We report here the formation energy and net spin moment per atom outside the frozen 4f shells of 14 crystals that contain terbium, as calculated at the PBE+U level in VASP. Calculations of this kind do not show whether all of these crystals can be made, and some of them exist only on paper.

```
crystal      structure  formation energy (eV/atom)  net moment per atom, without frozen 4f (μB)
TbErFe2O6           P1                       −2.89                                          0.0
BaTbMn2O5       P4/nmm                       −2.82                                          0.0
Tb3V2Bi3O14       R-3m                       −2.46                                          0.0
Ca3TbNiO6         R-3c                       −2.88                                          0.1
TbCo7O12          Im-3                       −1.60                                          0.1
TbNiO3            Pnma                       −2.51                                          0.2
TbCo4Ni3O12       Im-3                       −1.48                                          0.6
GdTbCd8Pd2        Cmmm                       −0.36                                          0.6
K2Tb2Mn2O7       P-3m1                       −2.23                                          0.6
BaTbMn2O6         Cmmm                       −2.72                                          0.7
TbMn4Co3O12       Im-3                       −1.95                                          1.1
EuTb2Pd3          Pnma                       −0.79                                          1.2
Gd2Tb3Pt3     P6_3/mcm                       −0.94                                          1.8
Gd3Tb2Hg3     P6_3/mcm                       −0.34                                          3.1
```

Of the crystals considered, Gd3Tb2Hg3 has the highest formation energy, at −0.34 eV/atom, whereas TbErFe2O6, at −2.89 eV/atom, has the lowest. In general, the net spin moment per atom outside the frozen 4f shells tends to be larger where the formation energy is higher.

This tendency is not without exceptions. TbCo7O12 has a higher formation energy than BaTbMn2O6 (−1.60 eV/atom against −2.72 eV/atom), yet its net spin moment per atom outside the frozen 4f shells is smaller (0.1 μB against 0.7 μB). Of the crystals in the table, 10 contain oxygen. Their mean formation energy is −2.35 eV/atom, whereas the remaining crystals average −0.61 eV/atom.